# Calculated effective hole mass and estimated Vickers hardness of crystals that contain gallium

We calculated the effective hole mass and estimated Vickers hardness of 8 crystals that contain gallium with r2SCAN. The calculations used VASP 6.6.1. The table gives the results.

| crystal | hole mass (mₑ) | estimated Vickers hardness (GPa) |
|---|---|---|
| AlGaIn2Sb2As2 (Pmm2) | 0.1 | 5 |
| AlGa2InSb4 (Cm) | 0.1 | 5 |
| AlGa3Sb4 (Cm) | 0.1 | 5 |
| GaB2SbAs2 (P3m1) | 0.2 | 11 |
| GaInN2 (Pmc2_1) | 0.3 | 12 |
| AlGa2BP2N2 (Pm) | 0.3 | 14 |
| AlGa2N3 (P3m1) | 0.5 | 18 |
| GaAl3N4 (P-43m) | 0.6 | 19 |

A trend links the two properties. When the estimated Vickers hardness is higher, the effective hole mass is usually larger as well. On average, the estimated Vickers hardness is 6 GPa for the 4 crystals that contain antimony. For the rest, it is 16 GPa.